Computed mean nearest-neighbour distance and band gap in crystals that contain chlorine

The table below lists the mean nearest-neighbour distance and band gap of 7 crystals that contain chlorine. I calculated all values with PBE in CP2K. Measured band gaps are usually larger than those calculated with PBE.

```
crystal              mean nearest-neighbour distance (Å)  band gap (eV)
SrCl2 (fluorite)                                  3.0650            5.1
Cs2LiScCl6 (R-3m)                                 2.7639            3.8
NaLiICl (R3m)                                     2.8789            3.2
Ca3PCl3 (Pm-3m)                                   2.8611            2.1
BiClF2 (P4/mmm)                                   2.4045            1.7
Pd2NCl (P4_2)                                     2.0052            0.0
Cs4BiSbCl12 (P-3m1)                               2.8208            0.0
```

The mean nearest-neighbour distance of Ca3PCl3 (2.8611 Å) is close to that of Cs4BiSbCl12 (2.8208 Å). Their band gaps, 2.1 eV and 0.0 eV, differ clearly. On the whole, band gap rises with mean nearest-neighbour distance in this table, though not in every case. Among the exceptions I count Ca3PCl3 and Cs2LiScCl6. Here the crystal with the larger mean nearest-neighbour distance, Ca3PCl3 (2.8611 Å against 2.7639 Å), has the smaller band gap (2.1 eV against 3.8 eV).